# Overview of formation energy and mean nearest-neighbour distance in crystals that contain mercury

For 12 crystals that contain mercury, the formation energy and mean nearest-neighbour distance were calculated with PBEsol using VASP, and the results are given below.

| crystal | structure | formation energy (eV/atom) | mean nearest-neighbour distance (Å) |
|---|---|---|---|
| YHg | CsCl type | -0.62 | 3.1750 |
| AuHg3 | Cu3Au type | 0.10 | 3.0790 |
| Hg6Mo | Fm-3m | 0.18 | 2.9954 |
| Ba2CdHgSe4 | Pmn2_1 | -1.21 | 2.7649 |
| ZnHg3Te4 | Cm | -0.19 | 2.7292 |
| CdHg4Se5 | I-4m2 | -0.27 | 2.6545 |
| Hg2SnSe4 | I-4 | -0.26 | 2.5979 |
| Cd3Hg3TeS5 | P3m1 | -0.33 | 2.5590 |
| Hg7SeS6 | Imm2 | -0.18 | 2.5527 |
| ZnCdHgSe3 | C222_1 | -0.46 | 2.5504 |
| ZnHg3Te2S2 | P3m1 | -0.21 | 2.5346 |
| Zn4HgSe2S3 | R3m | -0.61 | 2.3641 |

The data give no sign of a clear connection between formation energy and mean nearest-neighbour distance. In formation energy, YHg and Zn4HgSe2S3 are close, at -0.62 eV/atom and -0.61 eV/atom, yet in mean nearest-neighbour distance they are well apart, at 3.1750 Å and 2.3641 Å. It is not clear from calculations of this kind whether all of these crystals can be made. Some are known only on paper.